### Mean nearest-neighbour distance, density of states near the Fermi level and formation energy for a set of crystals of space group P-3m1

Using VASP with PBEsol, mean nearest-neighbour distance, density of states near the Fermi level and formation energy were computed for 6 crystals of space group P-3m1, and these values make up the table below. Keep in mind that the mean atomic mass follows from the formula alone. Calculations of this kind do not show whether all of these crystals can be made, and some of them exist only on paper.

```
crystal,mean nearest-neighbour distance (Å),DOS within 0.2 eV of the Fermi level (states/eV per atom),formation energy (eV/atom),mean atomic mass (u)
Na2ZnGeO4,2.057,0.639,-1.04,31
ZrMoCN,2.219,0.577,-0.54,53
Pt2Si3,2.469,0.432,-0.40,95
ZrW2N3,2.159,0.430,-0.65,83
AlPd2Si2,2.442,0.396,-0.42,59
HfNbAlC,2.372,0.314,-0.66,78
```

As a rule, though not without exceptions, a higher formation energy goes together with a larger mean nearest-neighbour distance in this table. Compare ZrMoCN with HfNbAlC. With -0.54 eV/atom against -0.66 eV/atom, ZrMoCN has the higher formation energy, and still its mean nearest-neighbour distance is smaller: 2.219 Å against 2.372 Å.